For 13 films that contain silicon, the table reports the minimum direct gap and ionisation energy, computed at the HSE06@PBE level in GPAW. Before the present calculations, each structure was relaxed with PBE.

| crystal | crystal structure | film | minimum direct gap (eV) | ionisation energy (eV) |
|---|---|---|---|---|
| K2SiF6(110) | Fm-3m | 5.8 Å | 8.8 | 10.1 |
| Si3Pb2C5(100) | C2 | 11.2 Å | 1.5 | 4.4 |
| Si2Ge3Sn(100) | Pmn2_1 | 8.2 Å, H-capped | 1.9 | 5.0 |
| SiO2(0001) | P3_221 | 11.0 Å | 5.6 | 9.8 |
| SiGe2Sn(110) | I-42d | 4.2 Å, H-capped | 2.6 | 5.4 |
| ZnSiP2(110) | I-42d | 5.7 Å | 0.9 | 6.0 |
| SiGeO4(010) | Cmmm | 12.4 Å | 3.9 | 9.2 |
| ZnSiN2(11-20) | R-3m | 8.5 Å | 2.5 | 6.2 |
| SiS2(110) | I-42d | 8.0 Å | 3.5 | 7.5 |
| Si7Ge(010) | Cmm2 | 4.7 Å, H-capped | 2.5 | 5.4 |
| Si3N4(0001) | P6_3/m | 7.3 Å | 3.3 | 6.7 |
| HfSiO4(110) | I4_1/amd | 11.7 Å | 6.3 | 9.2 |
| SiGe(010) | Pmm2 | 21.8 Å, H-capped | 1.5 | 4.8 |

Values of the minimum direct gap lie between 0.9 eV, for ZnSiP2(110), and 8.8 eV, for K2SiF6(110). Crystals with a larger minimum direct gap tend to have a higher ionisation energy as well, although the relation is not strict.

Si2Ge3Sn(100) and ZnSiP2(110) run against the tendency: with a minimum direct gap of 1.9 eV against 0.9 eV, Si2Ge3Sn(100) has the larger minimum direct gap, whereas its ionisation energy, 5.0 eV against 6.0 eV, is lower. For the 3 crystals that contain oxygen, the minimum direct gap averages 5.3 eV. The other crystals average 2.9 eV.